### Calculated energy of the first bright exciton, exciton binding energy and reflectance at 589 nm of crystals of four elements

Using HSE06+BSE in VASP, we obtain the energy of the first bright exciton, exciton binding energy and reflectance at 589 nm of 7 crystals of four elements. The table below lists the results. A relaxation with r2SCAN provides the crystal structures used here.

| crystal | structure | first bright exciton (eV) | binding energy of the lowest direct exciton (eV) | reflectance at 589 nm (%) |
|---|---|---|---|---|
| BaHfP2O8 | P-3m1 | 5.465 | 1.218 | 7.4 |
| Y2TaNbO8 | P2 | 4.867 | 1.133 | 14.2 |
| Sc2TaNbO8 | P2 | 4.779 | 0.722 | 15.8 |
| TaNbIn2O8 | P2 | 4.572 | 0.644 | 15.4 |
| TaNbAl2O8 | P2 | 4.495 | 0.869 | 14.7 |
| BaHfSb2O8 | P-3m1 | 3.014 | 1.278 | 10.3 |
| YScC3N6 | Cm | 2.679 | 0.778 | 16.9 |

- The reflectance at 589 nm is highest for YScC3N6, at 16.9 %, and lowest for BaHfP2O8, at 7.4 %.
- Crystals with a higher reflectance at 589 nm tend to have a smaller exciton binding energy, though the relation is not strict.
- The tendency does not hold for YScC3N6 and TaNbIn2O8. With 16.9 % against 15.4 %, YScC3N6 has the higher reflectance at 589 nm, yet its exciton binding energy is larger: 0.778 eV against 0.644 eV.
- The 4 crystals that contain niobium have a mean reflectance at 589 nm of 15.0 %, the others a mean of 11.5 %.